# Films that contain cadmium compared by surface energy, band gap and mean nearest-neighbour distance

The following table gives calculated surface energy, band gap and mean nearest-neighbour distance for 13 films that contain cadmium. The calculations used PBE and were carried out in Quantum ESPRESSO.

| crystal | crystal structure | film | surface energy (J/m²) | band gap (eV) | mean nearest-neighbour distance (Å) |
|---|---|---|---|---|---|
| CdAg2(001) | Immm | 13.5 Å | 0.8 | 0.00 | 2.912 |
| Cd6Te5Se(10-10) | P31m | 6.9 Å | 0.2 | 1.66 | 2.772 |
| Cd5Te3Se2(010) | Cm | 9.1 Å | 0.2 | 1.33 | 2.699 |
| ScCd3(0001) | P6_3/mmc | 7.4 Å | 0.8 | 0.00 | 3.089 |
| CdSe(110) | zinc blende | 13.2 Å | 0.3 | 1.09 | 2.643 |
| Al5Cd(001) | P2/m | 7.2 Å | 0.8 | 0.00 | 2.889 |
| Cd2SeS(11-20) | P3m1 | 4.3 Å | 0.2 | 2.21 | 2.516 |
| Cd2CuAuPb2(110) | F222 | 9.5 Å | 0.4 | 0.00 | 2.733 |
| CsCdBr3(10-10) | P6_3/mmc | 13.7 Å | 0.1 | 3.04 | 3.005 |
| CdS(110) | zinc blende | 4.1 Å | 0.3 | 2.06 | 2.481 |
| Zn2CdS3(100) | I-4m2 | 5.9 Å | 0.4 | 1.98 | 2.354 |
| MgZnCdO3(11-20) | P3m1 | 9.4 Å | 1.2 | 0.81 | 2.038 |
| Zn4CdSe5(11-20) | R3m | 8.2 Å | 0.3 | 1.68 | 2.453 |

For the 3 crystals that contain sulfur, the mean band gap comes to 2.08 eV. For all others it comes to 0.96 eV. Sorting by band gap and by surface energy gives broadly opposite orders, since crystals with a larger band gap tend to have a lower surface energy. CdS(110) and Cd6Te5Se(10-10) go against this tendency. The band gap of CdS(110) (2.06 eV) is larger than that of Cd6Te5Se(10-10) (1.66 eV), yet its surface energy (0.3 J/m²) is higher than the surface energy of Cd6Te5Se(10-10) (0.2 J/m²).